## Crystals that contain oxygen: calculated effective hole mass and band gap

Listed below are 6 crystals that contain oxygen together with their effective hole mass and band gap, as calculated with PBE using Quantum ESPRESSO. Before these calculations, all structures were relaxed with LDA. The mean atomic mass in the table is not a calculated result but follows directly from the chemical formula.

| crystal | structure | hole mass (mₑ) | band gap (eV) | mean atomic mass (u) |
|---|---|---|---|---|
| BaZr2PbO6 | Amm2 | 1.64 | 3.55 | 62.3 |
| BaSrZr2O6 | Amm2 | 1.32 | 3.38 | 50.3 |
| Sc2ZnO4 | spinel | 0.97 | 3.16 | 31.3 |
| SrTiSnPbO6 | I-4 | 1.31 | 2.92 | 55.7 |
| Ca4P2O | I4/mmm | 0.54 | 1.15 | 34.0 |
| TiRuO3 | R3c | 0.53 | 0.32 | 39.4 |

Among these crystals, BaZr2PbO6 has the largest band gap, at 3.55 eV, and TiRuO3 the smallest, at 0.32 eV. The table shows a tendency for the effective hole mass to be larger in crystals whose band gap is larger. The comparison of Sc2ZnO4 with SrTiSnPbO6 departs from the trend: the band gap is 3.16 eV for Sc2ZnO4 and 2.92 eV for SrTiSnPbO6, but the effective hole mass is 0.97 mₑ and 1.31 mₑ, so Sc2ZnO4 has the smaller value. Measured band gaps are usually larger than those calculated with PBE.